For 10 crystals that contain silver we calculated the effective hole mass and minimum direct gap with r2SCAN+D4 in the unnamed plane-wave code, and the table collects those values.

| crystal | structure | hole mass (mₑ) | minimum direct gap (eV) |
|---|---|---|---|
| MgAg2SiS4 | Pmn2_1 | 1.0 | 2.19 |
| Mg2InAgS4 | I-42m | 0.6 | 2.25 |
| InAg2BS4 | I-4 | 0.8 | 1.76 |
| AlAgSiS4 | I-4 | 1.4 | 3.49 |
| Li4CuAgSb2 | R3m | 0.2 | 0.92 |
| AgAuO | Cmme | 0.4 | 0.93 |
| Ag2SO4 | Fddd | 1.3 | 1.96 |
| Na2TlAgO2 | I4mm | 0.5 | 1.45 |
| Ga2AgAsSe2 | I-4m2 | 0.2 | 0.40 |
| Ag3SI | R3 | 1.1 | 1.43 |

So effective hole mass and minimum direct gap tend to rise together, and a larger effective hole mass generally means a larger minimum direct gap. If you compare Ag3SI with Mg2InAgS4, it goes against the trend. Ag3SI has the larger effective hole mass (1.1 mₑ against 0.6 mₑ), and still its minimum direct gap (1.43 eV) is smaller than that of Mg2InAgS4 (2.25 eV). For minimum direct gap, the two ends are AlAgSiS4 at 3.49 eV and Ga2AgAsSe2 at 0.40 eV. Take the 6 crystals that contain sulfur. Their mean minimum direct gap is 2.18 eV. For the remaining crystals it's 0.93 eV.